Below are the density of states near the Fermi level, degree of spin polarisation near the Fermi level and maximum atomic spin moment of 8 crystals of space group P4mm. They come from PBEsol calculations in GPAW 26.7.0. Mean atomic masses are taken from the formula alone.

| crystal | DOS within 0.2 eV of the Fermi level (states/eV per atom) | mean atomic mass (u) | degree of spin polarisation (%) | max. spin moment of an atom (μB) |
|---|---|---|---|---|
| MnFeNi3Pt3 | 0.786 | 109 | 23.8 | 3.3 |
| Na2Mn2CS | 0.639 | 33 | 28.1 | 1.0 |
| Co2Ni2Pt3Ru | 1.218 | 115 | 34.9 | 1.8 |
| Mn2Fe2Ni3Pd | 0.817 | 63 | 35.9 | 3.3 |
| MnFe6PdPt2 | 0.887 | 89 | 13.8 | 2.9 |
| Mn3Cu3Sn2 | 0.676 | 74 | 16.5 | 2.7 |
| CrNiBi2O6 | 0.385 | 62 | 75.1 | 2.2 |
| Mg2ZnCoO4 | 0.494 | 30 | 87.9 | 2.5 |

- For density of states near the Fermi level, Co2Ni2Pt3Ru stands at the top with 1.218 states/eV per atom. CrNiBi2O6 stands at the bottom with 0.385 states/eV per atom.
- Density of states near the Fermi level and mean atomic mass mostly rise together. A higher density of states near the Fermi level usually comes with a higher mean atomic mass.
- Compare Na2Mn2CS with CrNiBi2O6. The density of states near the Fermi level of Na2Mn2CS is higher, at 0.639 states/eV per atom against 0.385 states/eV per atom. But its mean atomic mass is lower, at 33 u against 62 u.
- The 3 crystals that contain platinum have a mean density of states near the Fermi level of 0.964 states/eV per atom. The others have a mean of 0.602 states/eV per atom.

These calculations do not show whether all of these crystals can be made. Some exist only on paper.